**Computed formation energy, density of states near the Fermi level and mean nearest-neighbour distance of crystals that contain niobium**

Using VASP 6.6.1 with PBEsol, I obtained formation energy, density of states near the Fermi level and mean nearest-neighbour distance for 19 crystals that contain niobium. These are listed in the table. The mean atomic mass is given by the formula and was not part of the calculations.

| crystal | formation energy (eV/atom) | DOS within 0.2 eV of the Fermi level (states/eV per atom) | mean nearest-neighbour distance (Å) | mean atomic mass (u) |
|---|---|---|---|---|
| TaNb4N5 (R-3m) | -1.1853 | 0.5 | 2.1820 | 62 |
| NbCoSi2 (P4/mmm) | -0.3811 | 0.7 | 2.5960 | 52 |
| TiNb (Pmm2) | 0.1226 | 1.4 | 2.6944 | 70 |
| ScNbBr2N2 (P-6m2) | -0.9030 | 0.7 | 2.1907 | 54 |
| Nb5Ag3 (C2/m) | 0.2928 | 0.8 | 2.6321 | 99 |
| NaLiNb2S6 (R32) | -0.9089 | 0.1 | 2.4438 | 41 |
| ScNbGa2Sb2 (Amm2) | -0.3681 | 0.4 | 2.8029 | 87 |
| YNbPd (I4mm) | -0.1756 | 0.9 | 2.8374 | 96 |
| TiNbV2N4 (P3m1) | -1.3308 | 0.5 | 1.9845 | 37 |
| TaNb2CN2 (I4mm) | -1.0084 | 0.4 | 2.1606 | 68 |
| Ti2Nb2Si3Ge (Pmm2) | -0.4787 | 0.5 | 2.5563 | 55 |
| NbHg6 (Fm-3m) | 0.0924 | 0.9 | 3.0302 | 185 |
| NbGe2 (I4/mmm) | -0.3669 | 0.3 | 2.7520 | 79 |
| Hf2NbCN2 (Immm) | -1.5081 | 0.3 | 2.2238 | 82 |
| YNbB4 (Pmmm) | -0.7626 | 0.1 | 2.0331 | 38 |
| NbW3 (Ama2) | 0.0915 | 0.6 | 2.6004 | 161 |
| NbAl2Co (I-4m2) | -0.2307 | 0.8 | 2.6915 | 51 |
| NbW2Mo3 (C2/m) | -0.0568 | 0.5 | 2.7269 | 125 |
| TiNbCu3 (I4mm) | 0.0168 | 0.6 | 2.5531 | 66 |

On the whole, a higher formation energy goes with a larger mean nearest-neighbour distance in this table. This does not hold for Nb5Ag3 and YNbPd. Although Nb5Ag3 has the higher formation energy (0.2928 eV/atom against -0.1756 eV/atom), its mean nearest-neighbour distance of 2.6321 Å is smaller than that of YNbPd, 2.8374 Å. The largest mean nearest-neighbour distance in the table belongs to NbHg6 (3.0302 Å), the smallest to TiNbV2N4 (1.9845 Å). The results do not establish that all of these crystals can be made. Some of them are only known on paper.